# Comparing electron affinity, ionisation energy and minimum direct gap across films that contain tellurium

For 11 films that contain tellurium, the electron affinity, ionisation energy and minimum direct gap were calculated with HSE06. The calculations were done in VASP 6.6.1. The table shows the results. Before these calculations, all structures were relaxed with LDA.

```
crystal	crystal structure	film	electron affinity (eV)	ionisation energy (eV)	minimum direct gap (eV)
Y2Ni2SiTe(11-20)	R3m	8.6 Å	2.80	3.206	0.54
CdTe(110)	zinc blende	11.4 Å	3.50	5.689	2.19
InCuTe2(110)	I-42d	4.3 Å	3.50	5.254	1.86
ZnTe(110)	zinc blende	6.4 Å	3.51	5.639	2.83
Cd2TeS(11-20)	P3m1	8.6 Å	3.58	6.050	2.47
HgZnTe2(11-20)	R3m	8.8 Å	3.59	5.484	1.90
Ge2SnTe2Se(11-20)	P3m1	4.1 Å	3.77	4.854	1.21
Sb4Te3S3(010)	C2/m	8.1 Å	3.89	5.208	1.33
Hg3TeS2(11-20)	P3m1	8.5 Å	4.22	5.670	1.45
ScIn3Te4(100)	–	8 Å, Te at the surface	4.31	5.252	1.07
ScIn3Te2S2(100)	–	8 Å, S at the surface	4.61	5.896	1.43
```

The columns for ionisation energy and minimum direct gap show a trend. The minimum direct gap mostly increases as the ionisation energy increases. Comparing ScIn3Te2S2(100) and ZnTe(110) shows an exception. The ionisation energy is higher for ScIn3Te2S2(100) (5.896 eV) than for ZnTe(110) (5.639 eV). The minimum direct gap, however, is smaller for ScIn3Te2S2(100) (1.43 eV) than for ZnTe(110) (2.83 eV). Among these crystals, the minimum direct gap is largest for ZnTe(110), with 2.83 eV. It is smallest for Y2Ni2SiTe(11-20), with 0.54 eV.